# Table of density of states near the Fermi level, change in volume per atom and distance to the site's neighbours for point defects in crystals that contain tin

The following table covers 9 point defects in crystals that contain tin. The density of states near the Fermi level, change in volume per atom and distance to the site's neighbours given there were calculated in VASP with r2SCAN.

\begin{tabular}{lrrrrr}
\hline
crystal & crystal structure & defect & DOS within 0.4 eV of the Fermi level (states/eV per atom) & change in volume (\%) & mean distance to neighbours (Å) \\
\hline
NiAg2Sn & P4/nmm & 6.25\% Cd & 0.410 & 0.7 & 2.929 \\
PtSn & NiAs type & 6.25\% Ag & 0.365 & 0.6 & 2.809 \\
AuSn & NiAs type & 12.5\% Pd & 0.375 & -3.1 & 2.808 \\
Cu3Sn & P6\_3/mmc & 16.7\% Pt & 0.332 & 3.4 & 2.747 \\
Si3Sn & P-6m2 & Sb-doped, cell of 32 atoms & 0.124 & 1.8 & 2.632 \\
Si7Sn3 & I-4m2 & 6.67\% Al & 0.125 & -0.8 & 2.611 \\
Si5Sn3 & P3m1 & 20\% Al & 0.212 & 2.7 & 2.533 \\
Si4GeSn2C5 & P3m1 & 6.25\% Bi & 0.089 & 3.0 & 2.353 \\
Hf2SnC & P6\_3/mmc & 12.5\% N & 0.333 & -0.6 & 2.272 \\
\hline
\end{tabular}

- The largest distance to the site's neighbours belongs to NiAg2Sn with 6.25% Cd (2.929 Å), and the smallest distance to the site's neighbours to Hf2SnC with 12.5% N (2.272 Å).
- There is a general tendency for the distance to the site's neighbours to be larger where the density of states near the Fermi level is higher.
- An exception can be seen in Hf2SnC with 12.5% N, whose density of states near the Fermi level (0.333 states/eV per atom) is higher than that of Sb-doped Si3Sn (0.124 states/eV per atom), while its distance to the site's neighbours (2.272 Å) is smaller than that of Sb-doped Si3Sn (2.632 Å).